# Computed density, mean nearest-neighbour distance and net spin moment per atom of selected crystals of space group Imm2

The table lists the density, mean nearest-neighbour distance and net spin moment per atom of 9 crystals of space group Imm2, calculated with r2SCAN in VASP.

```
crystal       density (g/cm³)  mean nearest-neighbour distance (Å)  net moment per atom (μB)
Mg2Co3O5                  4.4                                 1.93                      0.90
BaSrRu2O6                 6.9                                 2.12                      0.40
KRu2BiO6                  7.5                                 2.07                      0.40
TiTa2CrO8                 7.3                                 1.97                      0.33
Nb2VSnO8                  5.7                                 1.99                      0.23
HfTi2VO8                  5.8                                 1.94                      0.08
HfTi2TaO8                 7.1                                 1.98                      0.08
HfTi2NbO8                 6.0                                 1.99                      0.08
HfIn2Cu2SnO8              7.2                                 2.04                      0.02
```

The net spin moment per atom is largest for Mg2Co3O5 (0.90 μB) and smallest for HfIn2Cu2SnO8 (0.02 μB). A clear trend of the density with the net spin moment per atom is not found for these crystals. The mean net spin moment per atom is 0.07 μB for the 4 crystals that contain hafnium and 0.45 μB for all other crystals in the table.